### Table of calculated formation energy, density and volume per atom: crystals of space group Cmmm

This table gives calculated values, not measured ones: the formation energy, density and volume per atom of 8 crystals of space group Cmmm, obtained with PET-OMat-S in UPET. We take the mean atomic mass from the formula, not from the calculations.

| crystal | formation energy (eV/atom) | density (g/cm³) | mean atomic mass (u) | volume per atom (Å³) |
|---|---|---|---|---|
| Mg2TiB6 | -0.3981 | 3.25 | 18 | 9.156 |
| TiMo | -0.0763 | 7.49 | 72 | 15.945 |
| NbPSe4 | -0.1693 | 5.12 | 73 | 23.778 |
| NbAsSe4 | -0.2324 | 5.28 | 81 | 25.342 |
| Zr2InCoNi | -0.4561 | 8.00 | 83 | 17.220 |
| BaSrPd4As4 | -0.7464 | 7.50 | 95 | 21.054 |
| ZrHfSe4 | -1.1888 | 6.07 | 98 | 26.700 |
| La3Pb7 | -0.5012 | 9.93 | 187 | 31.235 |

A higher mean atomic mass tends to go with a higher density in this table. NbAsSe4 departs from this tendency: its mean atomic mass is higher than that of TiMo (81 u against 72 u), yet its density is lower (5.28 g/cm³ against 7.49 g/cm³). The atoms of NbAsSe4 are heavier on average, yet NbAsSe4 is less dense than TiMo. They take up more room, 25.342 Å³ per atom against 15.945 Å³, and since density is the mean atomic mass divided by the volume per atom, this accounts for the difference. Mg2TiB6 marks the lower end of the density values with 3.25 g/cm³, and La3Pb7 the upper end with 9.93 g/cm³.